Surface energy and minimum direct gap of films that contain oxygen

The table below covers 8 films that contain oxygen and gives the surface energy and minimum direct gap of each. PW91 calculations in SIESTA supply every value.

| crystal | crystal structure | film | surface energy (J/m²) | minimum direct gap (eV) |
|---|---|---|---|---|
| Mg2ZnO3(001) | Immm | 9.1 Å | 2.2 | 1.4 |
| TiO2(001) | P4_2/mnm | 4.4 Å | 2.0 | 1.4 |
| MgZnO2(11-20) | P3m1 | 6.6 Å | 1.3 | 2.3 |
| MgO(001) | rock salt | 10.5 Å | 1.0 | 3.8 |
| GeO2(0001) | P3_121 | 7.7 Å | 0.9 | 2.4 |
| Al2O3(100) | C2/m | 5.8 Å | 0.8 | 4.2 |
| TaInO4(010) | P2/c | 11.6 Å | 0.8 | 2.9 |
| BaO2(001) | I4/mmm | 10.4 Å | 0.3 | 2.5 |

In most cases, a crystal whose surface energy is higher has a smaller minimum direct gap. Compare MgO(001) with BaO2(001): MgO(001) has a higher surface energy (1.0 J/m² against 0.3 J/m²), and still its minimum direct gap is larger (3.8 eV against 2.5 eV).